Crystals that contain copper: formation energy, density of states near the Fermi level and volume per atom

For a first look at crystals that contain copper, the table shows the formation energy, density of states near the Fermi level and volume per atom of 8 of them, as calculated with PBEsol in VASP 6.6.1.

\begin{tabular}{lrrrr}
\hline
crystal & structure & formation energy (eV/atom) & DOS within 0.2 eV of the Fermi level (states/eV per atom) & volume per atom (Å³) \\
\hline
Cu4Mo & I4/m & 0.31 & 0.889 & 12.27 \\
Cu2Pt3 & P-3m1 & 0.17 & 1.435 & 14.65 \\
Cu2Rh & P-3m1 & 0.05 & 0.822 & 12.26 \\
LiCu4As2P & P4/mmm & 0.00 & 0.520 & 18.94 \\
GaCu2Ag & P4/mmm & -0.03 & 0.266 & 13.51 \\
Al6Cu2Rh & P2/m & -0.26 & 0.318 & 16.16 \\
Li2NiCuO4 & P2/m & -1.28 & 0.150 & 8.51 \\
Mg3Cu2O5 & I4/mmm & -1.91 & 0.264 & 9.23 \\
\hline
\end{tabular}

The density of states near the Fermi level runs from 0.150 states/eV per atom for Li2NiCuO4 up to 1.435 states/eV per atom for Cu2Pt3. As a general tendency, the formation energy is higher where the density of states near the Fermi level is higher. Here is one case that does not fit: the density of states near the Fermi level is 1.435 states/eV per atom for Cu2Pt3 and 0.889 states/eV per atom for Cu4Mo, while the formation energy is 0.17 eV/atom for Cu2Pt3 and 0.31 eV/atom for Cu4Mo, so Cu2Pt3 has the lower formation energy of the two. The density of states near the Fermi level is almost equal for GaCu2Ag (0.266 states/eV per atom) and Mg3Cu2O5 (0.264 states/eV per atom). Their formation energy, however, differs clearly, with −0.03 eV/atom for GaCu2Ag and −1.91 eV/atom for Mg3Cu2O5.